## Computed change in volume per atom and distance to the site's neighbours for a set of arsenic-doped crystals

Here we look at 8 arsenic-doped crystals. Their change in volume per atom and distance to the site's neighbours, as listed below, are results of calculations with PBE, performed in VASP 6.6.1.

```
crystal     crystal structure                                                              defect  change in volume (%)  mean distance to neighbours (Å)
InAlSb2                   R3m                                          As-doped, cell of 28 atoms                -1.630                             2.61
AlGa2InSb4               P3m1                                          As-doped, cell of 32 atoms                -1.480                             2.57
BaCd2SeC                 P3m1  As-doped, −1% biaxial strain in the (0001) plane, cell of 30 atoms                -0.293                             2.69
GaPt6Sn                P4/mmm                                          As-doped, cell of 32 atoms                -0.236                             2.84
Zn3Se2S                  P3m1                                          As-doped, cell of 24 atoms                -0.229                             2.43
ZrCuSi2                P4/nmm   As-doped, −1% biaxial strain in the (001) plane, cell of 32 atoms                 0.569                             2.49
NiSi                    P2_13                                          As-doped, cell of 32 atoms                 1.575                             2.54
Ti2CN                I4_1/amd                                          As-doped, cell of 32 atoms                 4.860                             2.35
```

The table suggests an inverse connection between distance to the site's neighbours and change in volume per atom. Crystals with a larger distance to the site's neighbours usually show a smaller change in volume per atom. The trend does not hold for As-doped GaPt6Sn and As-doped InAlSb2. Although the distance to the site's neighbours of As-doped GaPt6Sn is larger (2.84 Å compared with 2.61 Å), its change in volume per atom of -0.236 % is larger than the -1.630 % of As-doped InAlSb2. The distance to the site's neighbours ranges from 2.35 Å for As-doped Ti2CN to 2.84 Å for As-doped GaPt6Sn.